This table gives calculated values of the mean nearest-neighbour distance and layer spacing for 9 sheets that contain chlorine. All calculations were carried out with PET-OMat-S+D3(BJ) in UPET.

| crystal | form | mean nearest-neighbour distance (Å) | layer spacing (Å) |
|---|---|---|---|
| CuCl | 2 layers | 2.15 | 5.6212 |
| BeCl2 | 2 layers | 2.25 | 5.7555 |
| CaMgCl4 | 2 layers | 2.56 | 5.8336 |
| MgCl2 | parallel, Cl over Mg | 2.50 | 5.8526 |
| Mg2ZnCl6 | 2 layers | 2.49 | 5.8607 |
| CdCl2 | parallel, Cl over a deeper Cl | 2.66 | 5.8696 |
| ScCl3 | 2 layers | 2.49 | 5.9178 |
| ZrCl2 | 2 layers | 2.60 | 6.4536 |
| YInTe2Cl2 | 2 layers | 2.67 | 6.5513 |

Crystals with a larger mean nearest-neighbour distance tend to have a larger layer spacing as well, although the trend is not perfect. CaMgCl4 and ScCl3 go against this tendency. The mean nearest-neighbour distance is larger for CaMgCl4 (2.56 Å) than for ScCl3 (2.49 Å), whereas the layer spacing of CaMgCl4, 5.8336 Å, is smaller than that of ScCl3, 5.9178 Å.